The band gap and formation energy of crystals that contain strontium

For 10 crystals that contain strontium I calculated the band gap and formation energy with PBE, using CP2K, and the following table sets out the results. The mean atomic mass in the table is not a result of the calculations. It follows directly from the formula.

| crystal | structure | band gap (eV) | mean atomic mass (u) | formation energy (eV/atom) |
|---|---|---|---|---|
| Ba2SrHf3O9 | Cmmm | 3.6 | 69.45 | −3.43 |
| Sr2ZrTiO6 | P4/mbm | 1.9 | 41.03 | −3.21 |
| BaSr2MgSi2O8 | P-3m1 | 4.6 | 37.22 | −2.96 |
| SrCaW2O8 | I-4 | 4.3 | 51.95 | −2.73 |
| SrTi2PbO6 | I-42m | 1.9 | 48.65 | −2.71 |
| BaSrTiSnO6 | Pmm2 | 2.1 | 48.75 | −2.58 |
| Sr2ZrPbO6 | C2/m | 1.8 | 56.97 | −2.49 |
| Sr4NbSbO8 | C2/m | 0.0 | 49.51 | −2.44 |
| SrLiP | P-62m | 1.6 | 41.84 | −0.98 |
| BaSrGe2S6 | P-6m2 | 0.0 | 56.26 | −0.87 |

The formation energy hardly separates SrCaW2O8 from SrTi2PbO6, at −2.73 eV/atom and −2.71 eV/atom, while the band gap does, at 4.3 eV and 1.9 eV. As a rough rule, the higher the formation energy, the smaller the band gap, with some exceptions. Compare BaSr2MgSi2O8 and Ba2SrHf3O9. The formation energy is −2.96 eV/atom for BaSr2MgSi2O8 and −3.43 eV/atom for Ba2SrHf3O9, the band gap 4.6 eV and 3.6 eV. Here the crystal with the higher formation energy has the larger band gap, contrary to the trend.